Calculated mean nearest-neighbour distance and net spin moment per atom of films with (001) faces

This table gathers mean nearest-neighbour distance and net spin moment per atom for 11 films with (001) faces. All of them came from PBE calculations run in VASP.

| crystal | crystal structure | film | mean nearest-neighbour distance (Å) | net moment per atom (μB) |
|---|---|---|---|---|
| FeB(001) | Cmcm | 7.4 Å | 1.94 | 0.7 |
| Sr2FeO4(001) | I4/mmm | 18.7 Å | 2.10 | 0.5 |
| Sr2MnO4(001) | I4/mmm | 18.8 Å | 2.11 | 0.4 |
| Sr2CrO4(001) | I4/mmm | 6.4 Å | 2.14 | 0.3 |
| Ni(001) | fcc | 7.0 Å | 2.44 | 0.7 |
| MnGe(001) | P2_13 | 7.1 Å | 2.45 | 1.2 |
| Fe2Ni(001) | I4/mmm | 5.6 Å | 2.49 | 2.1 |
| Co2Ni2AuPt(001) | – | 13 Å, Au at the surface | 2.53 | 0.9 |
| KFeSe2(001) | C2/c | 5.2 Å | 2.54 | 0.7 |
| EuS(001) | rock salt | 11.7 Å | 2.88 | 3.5 |
| GdScSb2(001) | – | 12 Å, Gd at the surface | 2.96 | 1.7 |

Broadly, the crystals with the larger mean nearest-neighbour distances were also those with the larger net spin moments per atom. One exception was Sr2CrO4(001) compared with FeB(001). Its mean nearest-neighbour distance was larger, at 2.14 Å versus 1.94 Å, but its net spin moment per atom, at 0.3 μB, was smaller than the 0.7 μB of FeB(001).